**Crystals that contain lithium and their band gap and net spin moment per atom**

For 10 crystals that contain lithium, the table gives the band gap and net spin moment per atom. The calculations used WC as implemented in GPAW 26.7.0. The structures used here had been relaxed with PBE. The mean atomic mass needs no calculation. It follows from the formula.

| crystal | structure | mean atomic mass (u) | band gap (eV) | net moment per atom (μB) |
|---|---|---|---|---|
| LiCo6N4 | P-6m2 | 37.9 | 0.000 | 0.25 |
| LiMoP2O8 | P3 | 24.4 | 0.000 | 0.08 |
| LiCo6B4 | P-6m2 | 36.7 | 0.000 | 0.11 |
| LiMnFeO4 | Imma | 26.0 | 0.000 | 0.81 |
| LiCo6Bi4 | P-6m2 | 108.8 | 0.000 | 0.38 |
| LiMnAsO4 | Pnma | 28.7 | 0.545 | 0.71 |
| LiMnF3 | R-3c | 23.8 | 1.514 | 1.00 |
| LiMnF3 | Pccn | 23.8 | 1.968 | 1.00 |
| LiMnF3 | P6_322 | 23.8 | 2.028 | 1.00 |
| LiMnF3 | R-3 | 23.8 | 2.172 | 1.00 |

Crystals that contain fluorine (4 of them) have a mean band gap of 1.921 eV, compared with 0.091 eV for the others. Where the net spin moment per atom is larger, the band gap is usually larger too. An exception is LiMnFeO4. Its net spin moment per atom is larger than that of LiMnAsO4 (0.81 μB against 0.71 μB), but its band gap is smaller: 0.000 eV against 0.545 eV.